We calculated the band gaps of 14 crystals of space group C2/m with PBE0@PBE, running the calculations in GPAW 26.7.0. The table gathers the results. The geometry of each crystal comes from an earlier relaxation with r2SCAN, a separate method. Unlike the other values, the mean atomic mass is simply worked out from the formula of each crystal.

```
crystal,mean atomic mass (u),band gap (eV)
Al2O3,20.4,7.3
Si3SnO8,27.6,6.2
MgZnO2,30.4,4.8
K2MoO4,34.0,6.9
Ga2O3,37.5,4.7
Ge3SnO8,38.7,3.9
LaY5Nb2O14,45.1,5.6
SiGePb2O8,53.6,0.3
In2O3,55.5,3.1
Mg5Te3Se2,66.2,2.2
MoPb2O5,73.8,4.7
KHgS,90.6,2.3
PbSbS2Br,94.6,2.5
KAu3S2,115.7,2.7
```

Scanning the band gap column, you will find the largest value for Al2O3, at 7.3 eV, and the smallest for SiGePb2O8, at 0.3 eV. In this table, mean atomic mass and band gap tend to pull against each other, with a higher mean atomic mass in most cases pairing with a smaller band gap.

The trend breaks for KAu3S2 and SiGePb2O8: KAu3S2 has a higher mean atomic mass (115.7 u, against 53.6 u for SiGePb2O8), but the band gap of KAu3S2 is larger, at 2.7 eV against 0.3 eV. If we take only the crystals that contain oxygen, there are 10 of them, and their mean band gap is 4.8 eV. The remaining ones come to 2.4 eV.